# Formation energy and elastic constant C44 in crystals that contain cobalt

For 19 crystals that contain cobalt, the formation energy and elastic constant C44 given below were obtained from SevenNet-l3i5 calculations performed in SevenNet.

| crystal | formation energy (eV/atom) | C44 (GPa) |
|---|---|---|
| FeCoNi2 (F-43m) | 0.024 | 146 |
| MnFeCo6 (P4/mmm) | 0.005 | 144 |
| Co2Ni5Pt (P4/mmm) | −0.019 | 138 |
| CoNiCu (I4mm) | 0.028 | 120 |
| CoNiCu2 (P4mm) | 0.017 | 102 |
| MnCoNiPb (F-43m) | 0.144 | 69 |
| VCo3N (Pm-3m) | −0.125 | 68 |
| AlCoCuIr (P3m1) | −0.076 | 49 |
| Al7Co4Ni3 (P3m1) | −0.140 | 46 |
| Al2Co (CdI2 type) | −0.307 | 37 |
| AlCoCu (half-Heusler) | 0.095 | 32 |
| BaMnCoAs2 (I-4m2) | −0.623 | 28 |
| CoIrSi2Ge2 (R-3m) | −0.304 | 26 |
| CoNi6Pd (R-3m) | 0.106 | 25 |
| BaCoNiAs2 (I-4m2) | −0.646 | 21 |
| LaCo2C2 (I4/mmm) | −0.222 | 16 |
| Co3Cu3Sn2 (R-3m) | 0.059 | 15 |
| LiTlCo2 (P6_3/mmc) | 0.273 | 14 |
| CoNiPt2Si8 (R3m) | −0.448 | 13 |

The formation energy ranges from −0.646 eV/atom for BaCoNiAs2 to 0.273 eV/atom for LiTlCo2. In this set, formation energy and elastic constant C44 do not appear to be related in any clear way.